## Formation energy, band gap on the k-point mesh and net spin moment per atom for a set of crystals that contain lanthanum

Below are the formation energy, band gap on the k-point mesh and net spin moment per atom of 7 crystals that contain lanthanum. They come from PBE+U calculations in VASP. Zero stands for any gap under 0.1 eV. The mean atomic mass comes from the chemical formula, not from the calculations.

| crystal | structure | mean atomic mass (u) | formation energy (eV/atom) | gap on the k-point mesh (eV) | net moment per atom (μB) |
|---|---|---|---|---|---|
| LaGdCu4Sn4 | P4mm | 103 | -0.41 | 0.00 | 0.715 |
| La2NiRuO6 | P2_1/c | 53 | -2.66 | 0.00 | 0.000 |
| Ba2LaCr3O8 | P4/mmm | 50 | -2.79 | 0.00 | 0.000 |
| La2CoNiO6 | R-3 | 49 | -2.59 | 0.94 | 0.300 |
| LiLaCrO4 | P4/nmm | 37 | -2.75 | 0.96 | 0.000 |
| Rb2LaV2O7 | P-1 | 44 | -2.69 | 1.03 | 0.083 |
| La4Ti2VO12 | P-1 | 47 | -3.62 | 1.72 | 0.053 |

The mean atomic mass largely runs against the band gap on the k-point mesh. Crystals with a larger band gap on the k-point mesh mostly show a lower mean atomic mass. La4Ti2VO12 and LiLaCrO4 go against this trend. The band gap on the k-point mesh of La4Ti2VO12 is larger (1.72 eV against 0.96 eV). Yet its mean atomic mass is higher: 47 u against 37 u.